The table lists the static permittivity, density, volume per atom and electronic permittivity of 6 crystals that contain sulfur. The values were calculated with PBE+D3(BJ) in the unnamed code.

```
crystal           static relative permittivity  density (g/cm³)  volume per atom (Å³)  electronic relative permittivity
LiAlS2 (P-4m2)                               7             2.21                 18.39                             4.799
Li3AlGa2S6 (C2)                              9             2.82                 18.60                             5.495
W4SeS7 (R3m)                                12             8.12                 17.71                            11.980
MoS2 (P6_3/mmc)                             13             5.12                 17.31                            12.751
WMo3Se3S5 (Pm)                              13             6.58                 18.27                            13.015
SnS2 (CdI2 type)                            15             4.48                 22.57                             8.116
```

Crystals with a higher electronic permittivity mostly have a higher density as well. MoS2 and W4SeS7 are an exception. MoS2 has the higher electronic permittivity (12.751 against 11.980). Yet its density is lower, at 5.12 g/cm³ against 8.12 g/cm³. The lowest density is found for LiAlS2, with 2.21 g/cm³. The highest is found for W4SeS7, with 8.12 g/cm³.